Calculated longitudinal speed of sound, elastic constant C12, linear thermal expansion coefficient at 300 K and formation energy for crystals of space group P4/mmm

All 8 crystals of space group P4/mmm in the table were calculated in VASP with PBEsol, and the longitudinal speed of sound, elastic constant C12, linear thermal expansion coefficient at 300 K and formation energy given are the resulting values.

```
crystal	longitudinal speed of sound (km/s)	C12 (GPa)	linear thermal expansion at 300 K (×10⁻⁶/K)	formation energy (eV/atom)
HfTa3C4	6.57	234	5	-0.7706
TiNbC2	9.53	196	5	-0.8099
ZrTiC2	8.95	151	6	-0.8277
TaRh	5.04	150	8	-0.4760
ZnNiCu2	5.40	146	14	-0.1334
NiIrSi4	5.94	107	8	-0.5337
CdPt	4.01	103	12	-0.3105
VPt	5.70	74	8	-0.5838
```

A higher elastic constant C12 tends to go with a smaller linear thermal expansion coefficient at 300 K, although not in every case. One exception is ZnNiCu2 against VPt: ZnNiCu2 has the higher elastic constant C12 (146 GPa against 74 GPa), yet its linear thermal expansion coefficient at 300 K is larger, at 14 ×10⁻⁶/K compared with 8 ×10⁻⁶/K.

The elastic constant C12 ranges from 74 GPa for VPt up to 234 GPa for HfTa3C4. Of the crystals in the table, 3 contain carbon. Their mean elastic constant C12 is 194 GPa, while that of the others is 116 GPa.